**Table of defect formation energy and maximum shift of a host atom for point defects in crystals that contain nickel**

Calculations with PET-OMat-S in UPET yield the defect formation energy and maximum shift of a host atom for 8 point defects in crystals that contain nickel. These values make up the table.

| crystal | crystal structure | defect | defect formation energy (eV) | max. shift of a host atom (Å) |
|---|---|---|---|---|
| NiRhAs | P4/nmm | As vacancy, cell of 23 atoms | 2.981 | 0.1 |
| Co3NiSi8 | Pmmm | Si interstitial, cell of 25 atoms | 2.875 | 0.2 |
| MnNiSb | half-Heusler | Sb interstitial, cell of 25 atoms | 2.237 | 2.4 |
| CoNiGe4 | R-3m | Ge-on-Co antisite, cell of 24 atoms | 2.149 | 0.2 |
| CoNi2Si6 | Immm | Si vacancy (next to 2 Co and 2 Ni), cell of 35 atoms | 1.712 | 0.1 |
| VNi2 | Immm | V-on-Ni antisite, cell of 27 atoms | 1.519 | 0.2 |
| SrNiAgAs2 | I-4m2 | As vacancy, +2% biaxial strain in the (001) plane, cell of 24 atoms | 0.315 | 0.9 |
| Ni | fcc | H interstitial, cell of 28 atoms | 0.086 | 0.0 |

Within this set, knowing the maximum shift of a host atom of a crystal says little about its defect formation energy. The maximum shift of a host atom ranges from 0.0 Å for the H interstitial in Ni to 2.4 Å for the Sb interstitial in MnNiSb. Only neutral defects are treated. The pure elements serve as the source and sink for the atoms exchanged.